# Lattice parameter a and net spin moment per atom for crystals with the Heusler structure: calculated values

The table below lists lattice parameter a and net spin moment per atom for 12 crystals with the Heusler structure, all calculated with PBEsol in Quantum ESPRESSO.

\begin{tabular}{lrr}
\hline
crystal & a (Å) & net moment per atom (μB) \\
\hline
GaFe2Co & 5.6651 & 1.44 \\
MnCo2Ge & 5.6468 & 1.25 \\
FeOs2Sn & 6.1839 & 0.98 \\
MnNi2Sb & 5.9685 & 0.97 \\
FeRh2Sn & 6.1700 & 0.90 \\
MnFe2Si & 5.5204 & 0.75 \\
TaMn2Al & 5.9239 & 0.50 \\
HfCo2Sn & 6.1687 & 0.49 \\
NbCo2Ir & 5.9127 & 0.48 \\
CdCo2Ge & 5.8997 & 0.13 \\
Al2CoNi & 5.6900 & 0.08 \\
MnAlRu2 & 4.1757 & 0.00 \\
\hline
\end{tabular}

Sorting the table by net spin moment per atom does not bring the lattice parameter a into any clear order. If we split the table, the 3 crystals that contain aluminium average 0.19 μB in net spin moment per atom, the remaining ones 0.82 μB.